# Density and formation energy, crystals that contain arsenic

Calculated density and formation energy for 14 crystals that contain arsenic. Method PET-OMat-S, program UPET.

| crystal | structure | density (g/cm³) | formation energy (eV/atom) |
|---|---|---|---|
| CoNiAs2 | P-3m1 | 7.905 | −0.26 |
| Ga6AsP5 | P3m1 | 4.200 | −0.40 |
| Li2FeCoAs2 | P-4m2 | 5.313 | −0.48 |
| AlGa3SbAsP2 | Pmm2 | 4.346 | −0.33 |
| In2SbAs | F-43m | 5.349 | −0.15 |
| CdSnAsP | I2_12_12_1 | 5.025 | −0.11 |
| In5As4P | I-4 | 5.183 | −0.23 |
| NaAs | P4/mmm | 3.956 | −0.24 |
| Ga3SbAsP | P3m1 | 4.872 | −0.24 |
| Ag2As2TeSe2S3 | Cm | 4.446 | 0.02 |
| BaNiCuAs2 | I-4m2 | 6.558 | −0.56 |
| Al2In3AsP4 | R3m | 4.027 | −0.35 |
| GaIn4As3P2 | R3m | 4.974 | −0.22 |
| Ga4AsN3 | P3m1 | 5.784 | −0.23 |

Of all entries, CoNiAs2 has the highest density and NaAs the lowest (7.905 g/cm³ and 3.956 g/cm³). No clear relation between density and formation energy in this table. Averaged over the 7 crystals that contain phosphorus, the density is 4.661 g/cm³. Over the rest it is 5.616 g/cm³. Similar density, different formation energy: Li2FeCoAs2 (5.313 g/cm³, −0.48 eV/atom) and In2SbAs (5.349 g/cm³, −0.15 eV/atom).